Table of crystals of three elements with effective electron mass and formation energy

The table below lists the effective electron mass and formation energy of 12 crystals of three elements, all calculated with r2SCAN in VASP 6.6.1.

| crystal | electron mass (mₑ) | formation energy (eV/atom) |
|---|---|---|
| HfSiO4 (P-42_1m) | 1.60 | −3.2441 |
| Na2PbO2 (C2/c) | 0.70 | −1.3470 |
| Ca2SiO4 (Pnma) | 0.57 | −3.3548 |
| Y4SiO8 (C2/m) | 0.57 | −3.5201 |
| ZrWO5 (I4mm) | 0.47 | −2.7399 |
| Hf2SeN2 (P-3m1) | 0.42 | −1.9584 |
| ZrGeO4 (Pmn2_1) | 0.42 | −2.7251 |
| Mg3Zn2O5 (C2/m) | 0.31 | −2.4503 |
| Sc3Ga5N8 (I-4m2) | 0.26 | −1.0390 |
| Mg2Bi2O7 (C2/m) | 0.24 | −1.5287 |
| Mg7HgTe8 (Pm) | 0.20 | −0.9456 |
| AlIn3N4 (Cm) | 0.10 | −0.4723 |

The largest effective electron mass in the table belongs to HfSiO4 (1.60 mₑ). The smallest belongs to AlIn3N4 (0.10 mₑ). Looking down the columns, crystals with a larger effective electron mass usually show a lower formation energy. Compare Na2PbO2 with ZrGeO4. Although Na2PbO2 has the larger effective electron mass, 0.70 mₑ against 0.42 mₑ, its formation energy of −1.3470 eV/atom is higher than that of ZrGeO4, −2.7251 eV/atom.